## Net spin moment per atom and density of states near the Fermi level for crystals of space group P4/nmm

The table holds calculated net spin moment per atom and density of states near the Fermi level. It covers 11 crystals of space group P4/nmm. The method is WC, and the program is FLEUR. The input structures had been relaxed with PBEsol.

```
crystal  net moment per atom (μB)  DOS within 0.2 eV of the Fermi level (states/eV per atom)
MnAlGe                      0.586                                                       0.52
CeCoSi                      0.000                                                       2.76
CoPdGe                      0.154                                                       0.98
TbCuAs2                     1.503                                                       2.31
SmSbTe                      1.778                                                       2.69
CoRu                        0.585                                                       1.32
LaCoSi                      0.100                                                       0.51
FeNi                        1.446                                                       0.96
FeCo                        1.950                                                       0.82
LaMnGe                      0.603                                                       0.81
Co2As                       0.252                                                       1.27
```

The net spin moment per atom ranges from 0.000 μB for CeCoSi to 1.950 μB for FeCo. In this table, density of states near the Fermi level and net spin moment per atom show no clear relation.